For 15 films that contain aluminium, electron affinity and mean nearest-neighbour distance were calculated with PBEsol using VASP 6.6.1. The results are given below.

| crystal | crystal structure | film | electron affinity (eV) | mean nearest-neighbour distance (Å) |
|---|---|---|---|---|
| AlSb(110) | zinc blende | 8.7 Å | 4.244 | 2.659 |
| AlBPN(11-20) | R3m | 9.5 Å | 4.112 | 1.715 |
| Al3Ga2As2P3(010) | Cm | 7.8 Å | 4.323 | 2.356 |
| AlGaIn2O6(11-20) | R-3 | 5.3 Å | 4.835 | 1.911 |
| Al2Ga4Sb3As3(11-20) | – | 8 Å, Sb at the surface | 4.098 | 2.472 |
| AlGaInAs3(100) | – | 8 Å, As at the surface | 4.103 | 2.477 |
| Al2O3(0001) | P3_121 | 5.5 Å | 3.400 | 1.696 |
| Al2InAs3(100) | I-4m2 | 8.2 Å | 4.201 | 2.477 |
| AlInAsP(010) | Cc | 4.1 Å | 3.735 | 2.391 |
| AlAs(110) | zinc blende | 8.0 Å | 4.353 | 2.438 |
| Al2SbAs(11-20) | P3m1 | 8.4 Å | 3.901 | 2.491 |
| Al2Ga2InAs5(11-20) | R3m | 4.1 Å | 3.722 | 2.421 |
| AlGaInP3(11-20) | P3m1 | 5.9 Å | 4.954 | 2.369 |
| AlGa2InP4(010) | Cm | 3.9 Å | 3.842 | 2.314 |
| Al2Ga3Sb2As3(11-20) | R3m | 6.2 Å | 4.922 | 2.492 |

No clear relation between mean nearest-neighbour distance and electron affinity is seen in this table.